The 8 crystals that contain tantalum in the table below are compared by their density, formation energy and density of states near the Fermi level, which were computed with SIESTA 5.4.2 at the BLYP level.

| crystal | density (g/cm³) | formation energy (eV/atom) | DOS within 0.2 eV of the Fermi level (states/eV per atom) |
|---|---|---|---|
| Ta3Ga (Pm-3n) | 14.06 | −0.0004 | 1.48 |
| Ta2Rh (I4/mcm) | 14.43 | −0.3066 | 0.82 |
| Ta2Ru3MoSi3 (Amm2) | 10.19 | −0.3710 | 0.77 |
| Ta2Ag (CdI2 type) | 13.76 | 0.3569 | 0.73 |
| TaW3N4 (Amm2) | 15.00 | −0.5087 | 0.50 |
| TaIr3 (Cu3Au type) | 20.02 | −0.6942 | 0.41 |
| Ta6CN2 (P-31m) | 14.76 | −0.8619 | 0.34 |
| Ta6CN2 (P312) | 14.79 | −0.8807 | 0.32 |

The density of states near the Fermi level and the formation energy appear to be linked, since a higher density of states near the Fermi level generally comes with a higher formation energy in this set. When Ta2Rh and Ta2Ag are compared, the tendency is reversed: Ta2Rh has the higher density of states near the Fermi level, 0.82 states/eV per atom against 0.73 states/eV per atom, yet its formation energy is lower, −0.3066 eV/atom against 0.3569 eV/atom.